Using PBEsol in the unnamed plane-wave code, we calculated the mean nearest-neighbour distance and density of states near the Fermi level of 12 films that contain molybdenum, which the table below summarizes.

```
crystal	crystal structure	film	mean nearest-neighbour distance (Å)	DOS within 0.2 eV of the Fermi level (states/eV per atom)
HfMoN2(11-20)	P-6m2	4.5 Å	2.033	0.58
TiMoN2(10-10)	–	7 Å, N at the surface	2.067	0.58
Ti3Mo3C2N4(10-10)	–	7 Å, C at the surface	2.071	0.50
NbMoN2(11-20)	P-6m2	7.2 Å	2.095	0.50
MoP(11-20)	WC type	8.0 Å	2.398	0.92
MoAs2(010)	C2/m	6.6 Å	2.533	0.68
CoRhMo2(101)	–	8 Å, Rh at the surface	2.555	1.10
Ta5Re2W5Mo3(100)	–	8 Å, Re at the surface	2.600	1.00
Ta3WMo(100)	–	7 Å, Mo at the surface	2.636	0.96
Ta3W5Mo2(100)	–	8 Å, Mo at the surface	2.662	1.21
Ta6Mo(001)	C2/m	21.7 Å	2.754	1.09
BaMo3Te3(0001)	P6_3/m	6.8 Å	2.765	0.91
```

MoAs2(010) and CoRhMo2(101) are close in mean nearest-neighbour distance (2.533 Å versus 2.555 Å) but differ clearly in density of states near the Fermi level (0.68 states/eV per atom versus 1.10 states/eV per atom). A larger mean nearest-neighbour distance is, in most cases, accompanied by a higher density of states near the Fermi level. BaMo3Te3(0001) departs from this trend. Its mean nearest-neighbour distance is larger than that of CoRhMo2(101) (2.765 Å against 2.555 Å), yet its density of states near the Fermi level is lower (0.91 states/eV per atom against 1.10 states/eV per atom).